## Band gap, density and onset of strong absorption of crystals of three elements

The band gap, density and onset of strong absorption given below for 6 crystals of three elements were obtained from BEEF-vdW calculations performed with VASP.

| crystal | structure | band gap (eV) | density (g/cm³) | onset of absorption above 10 per μm (eV) |
|---|---|---|---|---|
| AlAgO2 | R-3m | 1.473 | 6.0 | 3.15 |
| CdCN2 | R-3m | 2.335 | 4.5 | 3.67 |
| ZnCN2 | R-3m | 2.148 | 3.9 | 3.93 |
| SrSiO3 | cubic perovskite | 2.542 | 5.4 | 6.58 |
| ScAgO2 | R-3m | 2.156 | 5.3 | 3.13 |
| Sc2Ge2O7 | C2/m | 4.261 | 4.0 | 4.70 |

On the whole, the band gap tends to be larger where the onset of strong absorption is higher. A comparison of AlAgO2 and ScAgO2 runs against this tendency. AlAgO2 has the higher onset of strong absorption of the two (3.15 eV against 3.13 eV), while its band gap (1.473 eV) is smaller than that of ScAgO2 (2.156 eV). The onset of strong absorption ranges from 3.13 eV for ScAgO2 to 6.58 eV for SrSiO3.